## Volume per atom, effective hole mass and density across crystals that contain tellurium

Calculations with HSE06+D3 in VASP supplied the volume per atom, effective hole mass and density shown for the 11 crystals that contain tellurium in this table.

| crystal | volume per atom (Å³) | hole mass (mₑ) | density (g/cm³) |
|---|---|---|---|
| TeH6C8 (P2_1) | 12.13 | 2.491 | 2.10 |
| PTeH2C8F3 (P-1) | 13.82 | 1.448 | 2.51 |
| Sb6Te3Se4S2 (P-1) | 28.73 | 0.417 | 5.75 |
| Bi3Sb3Te3Se4S2 (P1) | 29.39 | 0.872 | 6.61 |
| Bi2TeSe2 (R-3m) | 30.93 | 0.464 | 7.55 |
| InSiTe3 (P-31m) | 31.43 | 0.386 | 5.55 |
| InBiTe3 (R3m) | 32.91 | 0.408 | 7.13 |
| YSiTe3 (P-31m) | 33.67 | 0.342 | 4.93 |
| Bi2Te3 (R-3m) | 34.45 | 0.158 | 7.72 |
| Bi2Te3 (R3m) | 35.06 | 0.224 | 7.59 |
| Te2C (Pnma) | 38.07 | 0.738 | 3.88 |

Crystals with a larger effective hole mass tend to have a smaller volume per atom, though the trend is not strict. Compare Te2C with InSiTe3. The former has the larger effective hole mass, 0.738 mₑ against 0.386 mₑ, but its volume per atom is larger, 38.07 Å³ against 31.43 Å³. Of the crystals in the table, TeH6C8 has the largest effective hole mass, at 2.491 mₑ, and Bi2Te3 (R-3m) has the smallest, at 0.158 mₑ. A mean effective hole mass of 1.559 mₑ is found for the 3 crystals that contain carbon, compared with 0.409 mₑ for all other entries.